Table of volume per atom and bulk modulus for crystals of space group I4/mmm that contain indium

The table lists the volume per atom and bulk modulus of 13 crystals of space group I4/mmm that contain indium, calculated with PBEsol in VASP.

| crystal | volume per atom (Å³) | bulk modulus (GPa) |
|---|---|---|
| Al2InN3 | 9.956 | 222 |
| Sc4InN5 | 11.493 | 205 |
| Sc3InN4 | 11.560 | 203 |
| GaIn2N3 | 11.649 | 184 |
| InNi2Cu | 12.773 | 165 |
| Lu2InN3 | 12.862 | 188 |
| Cr2In | 14.096 | 177 |
| V2In | 15.550 | 147 |
| InCuAu2 | 16.581 | 138 |
| Ba3In2Cl2O5 | 18.726 | 74 |
| In8CoCuPd2 | 20.552 | 89 |
| NaIn2 | 25.534 | 29 |
| Cs2InAgBr2Cl4 | 29.498 | 30 |

A larger volume per atom mostly goes with a lower bulk modulus. Lu2InN3 has a larger volume per atom than GaIn2N3, 12.862 Å³ against 11.649 Å³, but a higher bulk modulus, 188 GPa against 184 GPa. This runs against the trend. Averaged over the 5 crystals that contain nitrogen, the bulk modulus is 200 GPa, against 106 GPa for the rest.

Not all of these crystals are necessarily accessible in practice. Some have so far only been computed.